### Computed values of band gap and effective electron mass in crystals that contain oxygen

The workflow computed band gap and effective electron mass for 12 crystals that contain oxygen. It used SCAN as the method and VASP as the program. The results are collected in the following table. r2SCAN was used for an earlier relaxation of the crystal structures. The chemical formula alone gives the mean atomic mass. It is listed for reference, not as a calculated result.

```
crystal       structure  mean atomic mass (u)  band gap (eV)  electron mass (mₑ)
HfO2               C2/m                    70            5.4               2.372
Si3GeO8            P312                    24            5.3               0.683
SiGeO4            P-3m1                    27            4.7               0.498
La3YO6               Pm                    60            4.2               1.258
YNbO4              P2/c                    41            3.8               2.003
Ba3Zr2HfO9       P4/mmm                    61            3.8               0.519
Si2Sb3AsO14          P3                    36            2.5               0.476
BaSrTi2O6        P4/mmm                    42            2.2               0.622
LaYIn2O6         P4/mmm                    55            2.1               0.679
BaSnO3             I4/m                    61            2.0               0.383
In2O3              Pbcn                    56            1.4               0.167
LaGeNO2      I2_12_12_1                    52            0.4               0.351
```

For HfO2, the band gap is 5.4 eV. No other crystal in the table reaches this value. At the other end, LaGeNO2 has the smallest band gap, 0.4 eV. In this table, a larger band gap tends to go with a larger effective electron mass. The tendency has exceptions. SiGeO4 and LaYIn2O6 are an example of an exception. Although the band gap of SiGeO4 is larger, at 4.7 eV against 2.1 eV, its effective electron mass is smaller, at 0.498 mₑ against 0.679 mₑ. A further exception concerns Si3GeO8 and YNbO4. Of the two, Si3GeO8 has the larger band gap: 5.3 eV compared with 3.8 eV. Yet the effective electron mass of Si3GeO8 is smaller than that of YNbO4: 0.683 mₑ compared with 2.003 mₑ.